Calculations with r2SCAN in the unnamed plane-wave code gave the lattice parameter c and density of states near the Fermi level of 18 crystals of space group Pmc2_1 shown in the table.

| crystal | c (Å) | DOS within 0.2 eV of the Fermi level (states/eV per atom) |
|---|---|---|
| GaInSbN | 6.1869 | 0.10 |
| PtIrSi2 | 5.4603 | 0.13 |
| CoPtSi2 | 5.2747 | 0.20 |
| Pt2SiGe | 5.6996 | 0.22 |
| Zr2SiC | 6.7802 | 0.23 |
| PdPtSiGe | 5.6670 | 0.23 |
| ScNbSi2 | 6.7706 | 0.24 |
| NiPdSi2 | 5.3598 | 0.24 |
| ZrTiSi2 | 6.7943 | 0.27 |
| NiPdSn2 | 5.8899 | 0.28 |
| NiIrGe2 | 5.4548 | 0.29 |
| NiPtGe2 | 5.5233 | 0.29 |
| Ta2SiC | 6.2835 | 0.29 |
| CoNiSi2 | 5.1621 | 0.30 |
| Nb2SiC | 6.3283 | 0.34 |
| WMoN2 | 5.6585 | 0.35 |
| TiPtSi2 | 6.6164 | 0.37 |
| Th2SiGe | 7.9175 | 0.46 |

There is no evident relation between lattice parameter c and density of states near the Fermi level among these crystals. Density of states near the Fermi level: maximum 0.46 states/eV per atom for Th2SiGe, minimum 0.10 states/eV per atom for GaInSbN.